Below are the formation energy, band gap and effective hole mass of 8 crystals that contain magnesium. All values were calculated with LDA in CP2K 2026.2.

```
crystal	structure	formation energy (eV/atom)	band gap (eV)	hole mass (mₑ)
Mg2ZnCdTe4	Pm	-0.5901	1.4	0.33
Ca3MgC4N8	R-3m	-1.0271	3.4	0.84
Mg2TiGeO6	R3	-2.7972	3.3	1.59
Mg5Se2S3	R3m	-1.3215	2.4	0.67
MgCd2HgSe4	I-42m	-0.5994	0.5	0.14
MgAlGaO4	R3m	-2.6184	3.0	1.05
MgZnCd2S4	R3m	-0.9061	1.4	0.36
MgGeN2	I-42d	-0.8827	3.0	0.56
```

A higher formation energy tended to go with a smaller effective hole mass. Mg2ZnCdTe4 and MgCd2HgSe4 went against this. Mg2ZnCdTe4 had the higher formation energy, -0.5901 eV/atom against -0.5994 eV/atom, but its effective hole mass, 0.33 mₑ, was larger than the 0.14 mₑ of MgCd2HgSe4.

With LDA, calculated band gaps tend to come out smaller than measured values. Calculations of this kind do not tell whether every crystal here can be made. Some of them exist only on paper.